Computed maximum gap near the Fermi level, distance to the site's neighbours, maximum atomic spin moment and change in volume per atom for aluminium-doped crystals

We calculated the maximum gap near the Fermi level, distance to the site's neighbours, maximum atomic spin moment and change in volume per atom of 13 aluminium-doped crystals. The calculations used r2SCAN and were run in the unnamed plane-wave code.

| crystal | crystal structure | defect | max. gap near the Fermi level (eV) | mean distance to neighbours (Å) | max. spin moment of an atom (μB) | change in volume (%) |
|---|---|---|---|---|---|---|
| SiGe3O8 | C2 | Al-doped, cell of 24 atoms | 4.6 | 1.7441 | 0.2 | 2.2 |
| GeSnO4 | Pc | Al-doped, cell of 24 atoms | 2.5 | 1.7447 | 0.4 | 2.1 |
| YScSi2O7 | C2 | Al-doped, cell of 33 atoms | 4.7 | 1.7462 | 0.5 | 1.6 |
| SiO2 | P3_221 | Al-doped, cell of 54 atoms | 6.3 | 1.7296 | 0.2 | 1.3 |
| Si5GeN8 | I-4 | Al-doped, cell of 56 atoms | 4.1 | 1.8730 | 0.1 | 0.7 |
| SiGe4SnN8 | I-4 | Al-doped, cell of 28 atoms | 2.1 | 1.8712 | 0.1 | 0.2 |
| Li2GeO3 | Cmc2_1 | Al-doped, cell of 36 atoms | 3.9 | 1.7557 | 0.4 | −0.2 |
| BaGeB2O6 | R-3 | Al-doped, cell of 70 atoms | 4.6 | 1.8889 | 0.1 | −0.3 |
| Sr3GeO5 | P-43m | Al-doped, cell of 36 atoms | 3.3 | 1.7693 | 0.2 | −0.8 |
| Si3SnC4 | P-43m | Al-doped, cell of 64 atoms | 2.0 | 1.9915 | 0.0 | −0.9 |
| MnZn4Se5 | R3m | Al-doped, cell of 30 atoms | 0.3 | 2.4153 | 4.2 | −1.0 |
| NiMoO4 | P2/c | Al-doped, cell of 24 atoms | 1.2 | 1.9267 | 1.6 | −1.8 |
| MgCdSn2O6 | R3 | Al-doped, cell of 40 atoms | 2.5 | 1.9527 | 0.1 | −2.1 |

As a tendency, the maximum gap near the Fermi level is smaller in crystals whose distance to the site's neighbours is larger. Compare Al-doped BaGeB2O6 with Al-doped GeSnO4. The distance to the site's neighbours is 1.8889 Å for Al-doped BaGeB2O6 and 1.7447 Å for Al-doped GeSnO4. The maximum gap near the Fermi level is 4.6 eV for Al-doped BaGeB2O6 and 2.5 eV for Al-doped GeSnO4, so it is larger for the crystal with the larger distance to the site's neighbours.

The distance to the site's neighbours of Al-doped GeSnO4 is 1.7447 Å, close to the 1.7296 Å of Al-doped SiO2. The maximum gap near the Fermi level, however, is 2.5 eV for Al-doped GeSnO4 and 6.3 eV for Al-doped SiO2. Of the crystals in the table, 9 contain oxygen. They average 3.7 eV in maximum gap near the Fermi level. The remaining crystals average 2.1 eV.